# Calculated bulk modulus and mean nearest-neighbour distance of crystals of space group P-6m2

We calculated the bulk modulus and mean nearest-neighbour distance for 6 crystals of space group P-6m2 using PBE in SIESTA, and the results are gathered in the table.

| crystal | bulk modulus (GPa) | mean nearest-neighbour distance (Å) |
|---|---|---|
| YGaN2 | 122.18 | 2.198 |
| Ti4P2IBr | 83.54 | 2.585 |
| Ti2PI | 80.99 | 2.619 |
| Mg6AuPt | 67.88 | 2.900 |
| Sc2Te2Se | 48.91 | 2.814 |
| Li7Mg | 17.14 | 3.020 |

At 3.020 Å, Li7Mg tops the table in mean nearest-neighbour distance, while YGaN2 sits at the bottom with 2.198 Å. The mean nearest-neighbour distance mostly runs against the bulk modulus. Crystals whose bulk modulus is higher generally show a smaller mean nearest-neighbour distance. Mg6AuPt runs against this trend. Its bulk modulus is higher than that of Sc2Te2Se (67.88 GPa against 48.91 GPa), yet its mean nearest-neighbour distance is larger (2.900 Å against 2.814 Å).